**Computed values: density of states near the Fermi level and net spin moment per atom of films with (001) faces**

This table holds calculated density of states near the Fermi level and net spin moment per atom for 10 films with (001) faces. The method was LDA (VWN), run in FLEUR. Before these calculations, the structures had been relaxed with PBEsol.

| crystal | crystal structure | film | DOS within 0.2 eV of the Fermi level (states/eV per atom) | net moment per atom (μB) |
|---|---|---|---|---|
| FeCo3(001) | – | 14 Å, Fe at the surface | 1.23 | 1.8 |
| MnS(001) | rock salt | 7.4 Å | 0.58 | 2.2 |
| Co(001) | – | 14 Å, Co at the surface | 1.22 | 1.6 |
| FeNi(001) | – | 9 Å, Fe at the surface | 0.80 | 1.6 |
| AlInCo4Cu2(001) | – | 8 Å, In at the surface | 1.09 | 0.6 |
| MnFeNi2(001) | – | 8 Å, Mn at the surface | 1.05 | 1.8 |
| Co3CuPd(001) | – | 8 Å, Cu at the surface | 1.19 | 1.1 |
| FeNi2Ru(001) | – | 8 Å, Ru at the surface | 1.44 | 1.0 |
| Co3Pd2(001) | – | 8 Å, Pd at the surface | 1.22 | 1.2 |
| Fe2MoB4(001) | Immm | 18.8 Å | 0.59 | 0.3 |

The net spin moment per atom and the density of states near the Fermi level are not clearly related here.